## Calculated gap between filled and empty levels and distance to the site's neighbours for point defects in crystals that contain hafnium

For 10 point defects in crystals that contain hafnium, the gap between filled and empty levels and distance to the site's neighbours were calculated with r2SCAN using VASP 6.6.1, and the results are collected below.

\begin{tabular}{lrrrr}
\hline
crystal & crystal structure & defect & gap between filled and empty levels (eV) & mean distance to neighbours (Å) \\
\hline
HfSnS4 & Imma & Al-doped, cell of 24 atoms & 0.0 & 2.445 \\
Hf2CN4 & P-3m1 & Bi-doped, cell of 28 atoms & 0.1 & 2.237 \\
HfNiSn & half-Heusler & Al-doped, cell of 24 atoms & 0.0 & 2.579 \\
Zr2HfTiO8 & I-4 & V-doped, cell of 48 atoms & 0.6 & 1.826 \\
HfVO4 & Pmn2\_1 & Sb-doped, cell of 24 atoms & 0.1 & 1.996 \\
ZrHfTi2O8 & Pm & N-doped, cell of 24 atoms & 1.3 & 1.978 \\
HfS2 & – & As-doped, sheet, cell of 36 atoms & 0.0 & 2.674 \\
HfSiC2 & P6\_3mc & 6.25\% N & 0.0 & 2.002 \\
HfSi2N4 & Imma & 12.5\% Sb & 0.0 & 2.111 \\
HfO2 & rutile & 25\% F & 0.0 & 2.286 \\
\hline
\end{tabular}

The largest distance to the site's neighbours belongs to As-doped HfS2, and the smallest to V-doped Zr2HfTiO8. The distance to the site's neighbours mostly falls as the gap between filled and empty levels rises. Bi-doped Hf2CN4 and HfSiC2 with 6.25% N go against this: Bi-doped Hf2CN4 has a gap between filled and empty levels of 0.1 eV and HfSiC2 with 6.25% N one of 0.0 eV, but the distance to the site's neighbours is 2.237 Å for Bi-doped Hf2CN4 and 2.002 Å for HfSiC2 with 6.25% N, so that of Bi-doped Hf2CN4 is larger. Splitting the table helps here: 4 crystals contain oxygen, with a mean distance to the site's neighbours of 2.022 Å, against 2.341 Å for the others.